Here we turn to 15 crystals of space group Pmm2 that contain silicon. Their bulk modulus and Poisson's ratio, as listed in the table, come from calculations with PET-MAD-S 1.6 performed in UPET.

```json
[
  {"crystal": "Si5Ge2C5", "bulk modulus (GPa)": 165, "Poisson's ratio": 0.267},
  {"crystal": "VWSiC", "bulk modulus (GPa)": 220, "Poisson's ratio": 0.284},
  {"crystal": "HfTiWMoSi4", "bulk modulus (GPa)": 153, "Poisson's ratio": 0.308},
  {"crystal": "BaNaLi4Si2", "bulk modulus (GPa)": 27, "Poisson's ratio": 0.221},
  {"crystal": "TiWSiGe", "bulk modulus (GPa)": 148, "Poisson's ratio": 0.309},
  {"crystal": "Hf2WMoSi4", "bulk modulus (GPa)": 163, "Poisson's ratio": 0.299},
  {"crystal": "Si5Ge2Sn5", "bulk modulus (GPa)": 60, "Poisson's ratio": 0.271},
  {"crystal": "Si4Ge6SnPb", "bulk modulus (GPa)": 66, "Poisson's ratio": 0.259},
  {"crystal": "Ti2TaNbSi4", "bulk modulus (GPa)": 146, "Poisson's ratio": 0.302},
  {"crystal": "WMoSiC", "bulk modulus (GPa)": 261, "Poisson's ratio": 0.333},
  {"crystal": "W3MoSi7Ge", "bulk modulus (GPa)": 195, "Poisson's ratio": 0.161},
  {"crystal": "Si3SnC4", "bulk modulus (GPa)": 192, "Poisson's ratio": 0.186},
  {"crystal": "Si3PbC4", "bulk modulus (GPa)": 190, "Poisson's ratio": 0.212},
  {"crystal": "NbWSiC", "bulk modulus (GPa)": 232, "Poisson's ratio": 0.312},
  {"crystal": "TiNbMo2Si4", "bulk modulus (GPa)": 167, "Poisson's ratio": 0.306}
]
```

The bulk modulus gives little indication of the Poisson's ratio here. Of the crystals listed, 4 contain titanium. Their mean Poisson's ratio is 0.306, against 0.255 for the remainder. The Poisson's ratio ranges from 0.161 for W3MoSi7Ge to 0.333 for WMoSiC.